Using VASP 6.6.1 with PBEsol, I calculated the effective hole mass, effective electron mass, mean nearest-neighbour distance and formation energy of 14 crystals that contain aluminium, as listed below.

```
crystal	structure	hole mass (mₑ)	electron mass (mₑ)	mean nearest-neighbour distance (Å)	formation energy (eV/atom)
ScAl3O6	P-3m1	0.804	1.892	1.893	-3.185
YScAl2O6	P4/mmm	0.683	0.658	1.966	-3.162
YScAl2N4	Pm	1.753	0.284	1.953	-1.439
Sc2AlInS6	R3	1.123	0.675	2.452	-1.347
YAlN2	R3m	2.164	0.246	1.989	-1.276
Al4PN3	Pm	0.380	0.247	1.948	-1.055
YSc2AlGa4N8	I-4m2	1.387	0.251	1.973	-0.990
Mg5ZnAl4N8	P1	1.805	0.263	1.951	-0.969
AlInB2N4	Cm	0.951	0.292	1.613	-0.650
LiAlCd2Te4	I-42m	0.305	0.140	2.687	-0.521
Al3GaIn4P8	P3m1	0.291	0.182	2.413	-0.345
AlGaInAs3	P1	0.098	0.039	2.479	-0.301
AlGa4SbAs4	I-4m2	0.072	0.029	2.482	-0.278
Al3BAs4	Amm2	0.185	0.126	2.276	-0.175
```

There was a general tendency for a larger effective electron mass to go with a smaller mean nearest-neighbour distance. Sc2AlInS6 and Al4PN3 did not fit this. The effective electron mass of Sc2AlInS6 was larger (0.675 mₑ against 0.247 mₑ), but its mean nearest-neighbour distance was larger, 2.452 Å against 1.948 Å. LiAlCd2Te4 had the largest mean nearest-neighbour distance in the table (2.687 Å), and AlInB2N4 had the smallest mean nearest-neighbour distance (1.613 Å).